### Calculated electron affinity, minimum direct gap and ionisation energy for films with (110) faces

We run HSE06@PBE calculations in GPAW on 14 films with (110) faces and collect their electron affinity, minimum direct gap and ionisation energy in the table below. We take the crystal structures as relaxed beforehand with r2SCAN, and compute everything here on top of them.

```
crystal        crystal structure              film  electron affinity (eV)  minimum direct gap (eV)  ionisation energy (eV)
K2NaAlF6(110)              Fm-3m             5.7 Å                     1.7                     7.42                     9.1
SnC(110)             zinc blende  10.8 Å, H-capped                     2.5                     2.40                     4.9
Ba2YNbO6(110)              Fm-3m             9.0 Å                     2.7                     3.85                     6.5
SiGe2Sn(110)               I-42d   6.3 Å, H-capped                     3.0                     2.03                     5.0
SiGe(110)            zinc blende   7.8 Å, H-capped                     3.0                     1.85                     4.9
YAsO4(110)              I4_1/amd             7.5 Å                     3.4                     5.49                     8.9
BeSe(110)            zinc blende             9.2 Å                     3.4                     3.91                     6.5
TlI(110)               CsCl type            11.9 Å                     3.5                     2.65                     6.0
AlAs(110)            zinc blende             8.1 Å                     3.9                     2.42                     5.8
Cs2PtBr6(110)              Fm-3m             3.8 Å                     4.1                     2.97                     7.1
SiO2(110)                 C222_1            13.1 Å                     4.2                     3.99                     8.2
SnS2(110)                  I-42d             9.7 Å                     4.6                     2.68                     7.3
ZnO(110)             zinc blende            11.3 Å                     4.7                     2.72                     7.4
TaRhO4(110)               I4_1md             9.5 Å                     5.3                     2.24                     7.5
```

If we compare any two crystals, the one with the larger minimum direct gap most often has the higher ionisation energy as well. Take Ba2YNbO6(110) and TaRhO4(110). The minimum direct gap of Ba2YNbO6(110) is larger, 3.85 eV against 2.24 eV, but its ionisation energy, 6.5 eV, is lower than that of TaRhO4(110), 7.5 eV.